Crystals that contain germanium: minimum direct gap and mean nearest-neighbour distance

The rows hold 11 crystals that contain germanium. Their minimum direct gap and mean nearest-neighbour distance are calculated values, obtained with WC in SIESTA 5.4.2. The mean atomic mass is not a calculated result. It follows from the formula.

| crystal | structure | minimum direct gap (eV) | mean atomic mass (u) | mean nearest-neighbour distance (Å) |
|---|---|---|---|---|
| GeO2 | P6_322 | 3.2 | 34.9 | 1.76 |
| La2SiGeO7 | Cm | 4.2 | 44.6 | 1.82 |
| Ge2SiN4 | R3m | 1.7 | 32.8 | 1.88 |
| Ti2GeSnO8 | Cmm2 | 1.4 | 34.6 | 1.94 |
| BaGeF6 | R-3m | 5.3 | 40.5 | 1.95 |
| Ge2SnN4 | R3m | 0.6 | 45.7 | 2.01 |
| ZrHf2GeO8 | Pmm2 | 1.0 | 54.1 | 2.01 |
| CaGeN2 | I-42d | 2.6 | 35.2 | 2.02 |
| Si3Ge | P-4m2 | 0.6 | 39.2 | 2.38 |
| Sc2GeTe2Se2 | Imm2 | 0.3 | 82.2 | 2.71 |
| Cs2GeSnI6 | P4/m | 0.2 | 121.9 | 3.17 |

The minimum direct gap of BaGeF6 is the largest here, at 5.3 eV. That of Cs2GeSnI6 is the smallest, at 0.2 eV. Sort the rows by minimum direct gap, and the mean nearest-neighbour distance mostly falls.

BaGeF6 and GeO2 go against this. BaGeF6 has the larger minimum direct gap (5.3 eV against 3.2 eV) but the larger mean nearest-neighbour distance (1.95 Å against 1.76 Å). CaGeN2 and Ti2GeSnO8 are another exception. CaGeN2 has the larger minimum direct gap, 2.6 eV against 1.4 eV. Yet its mean nearest-neighbour distance is larger, 2.02 Å against 1.94 Å. Split the table. The 3 crystals that contain tin average 0.7 eV in minimum direct gap, the remaining ones 2.4 eV.

A calculation like this says nothing about synthesis. Some of these crystals exist only on paper.